Below are Debye temperature and Poisson's ratio of 11 crystals that contain antimony. None of the values is measured. They were computed in VASP with PBE. Mean atomic mass is derived from the formula. It is not an output of the calculations.

```
crystal	elastic Debye temperature (K)	mean atomic mass (u)	Poisson's ratio
AlSbO3 (cubic perovskite)	646.12	39	0.25
LuY2Ni3Sb3 (P3m1)	324.42	99	0.24
CoSb3 (Im-3)	320.19	106	0.22
Ga4SbAs3 (P-43m)	294.20	78	0.24
AlInSbP (Pmm2)	281.02	74	0.27
Al2GaInSb4 (Cm)	244.68	91	0.26
SrIn2SbP (P6_3mc)	230.85	94	0.24
Mg3Sb2 (P-3m1)	228.72	63	0.33
Na4Ag2SbAs (Amm2)	211.53	63	0.27
LaZnSbO (P4/nmm)	202.69	86	0.36
GaIn3Sb4 (P-43m)	199.56	113	0.27
```

The trend is negative. A higher Poisson's ratio usually comes with a lower Debye temperature. The trend fails for AlSbO3 and CoSb3. By Poisson's ratio, AlSbO3 is ahead: 0.25 against 0.22. By Debye temperature, the result is higher for AlSbO3: 646.12 K against 320.19 K. The Poisson's ratio spans from 0.22 for CoSb3 to 0.36 for LaZnSbO. Whether each crystal can be made is not shown here. Some are purely hypothetical.